# Band gaps for a set of crystals of space group Pmm2

We calculate the band gaps of 10 crystals of space group Pmm2. We use TPSS and run the calculations in VASP. The table below shows the results. The crystal structures come from an earlier relaxation with r2SCAN+rVV10. No calculation gives the mean atomic mass. We take it from the formula.

| crystal | mean atomic mass (u) | band gap (eV) |
|---|---|---|
| ReMo3Se8 | 92 | 0.00 |
| ReMo3Te8 | 125 | 0.00 |
| ReMo3S8 | 61 | 0.00 |
| SiGe4C3 | 44 | 0.20 |
| InBN2 | 38 | 0.23 |
| Cr2SI2O | 68 | 0.36 |
| ScBN2 | 21 | 0.40 |
| TaPb2BiO6 | 90 | 1.40 |
| GaBN2 | 27 | 2.30 |
| AlBN2 | 16 | 2.73 |

The table shows a trend. The band gap is usually smaller in crystals whose mean atomic mass is higher. SiGe4C3 has a mean atomic mass of 44 u and a band gap of 0.20 eV. TaPb2BiO6 has a higher mean atomic mass, 90 u. Its band gap, 1.40 eV, is nonetheless larger. This pair goes against the trend. Group the crystals. Those that contain molybdenum (3 of them) average 0.00 eV in band gap. The remaining ones average 1.09 eV.